Crystals that contain bromine: Debye temperature, bulk modulus and formation energy

The table below lists Debye temperature, bulk modulus and formation energy for 15 crystals that contain bromine, calculated with PBEsol in VASP 6.6.1.

| crystal | structure | elastic Debye temperature (K) | bulk modulus (GPa) | formation energy (eV/atom) |
|---|---|---|---|---|
| CsBrF6 | R-3 | 160.42 | 10.9 | -1.633 |
| Rb2SnBr6 | Fm-3m | 128.30 | 12.8 | -1.362 |
| CsGeI2Br | Cm | 127.37 | 13.8 | -1.089 |
| Cs2Rb2Br2O | I4/mmm | 122.73 | 13.8 | -1.485 |
| K3BrCl2 | I4/mmm | 208.78 | 17.3 | -1.933 |
| Cs3BrCl2 | P-3m1 | 152.79 | 17.5 | -1.957 |
| Cs2CdPbBr6 | P4/mmm | 143.87 | 24.0 | -1.381 |
| Na4TlBrCl4 | R-3m | 217.93 | 24.5 | -1.620 |
| CsHgBr3 | cubic perovskite | 139.03 | 28.8 | -1.138 |
| La2Br5Cl | Pm | 195.76 | 32.2 | -2.251 |
| RbGe2AsBr2 | P-6m2 | 205.01 | 36.1 | -0.600 |
| Sn2SbBr | P-6m2 | 171.25 | 38.4 | -0.284 |
| CuBr | zinc blende | 183.34 | 54.7 | -0.338 |
| Sc3C2Br | P-3m1 | 540.20 | 106.8 | -0.965 |
| ScV2BrN2 | P-6m2 | 508.00 | 163.6 | -1.089 |

Of all entries, Sc3C2Br has the highest Debye temperature (540.20 K) and Cs2Rb2Br2O the lowest (122.73 K). As a tendency, the crystals whose bulk modulus is higher also show a higher Debye temperature. An exception is found in CsHgBr3 and K3BrCl2: the bulk modulus of CsHgBr3 is higher (28.8 GPa against 17.3 GPa), but its Debye temperature of 139.03 K is lower than the 208.78 K of K3BrCl2. Averaged over the 6 crystals that contain caesium, the Debye temperature is 141.03 K, against 262.06 K for the remaining crystals.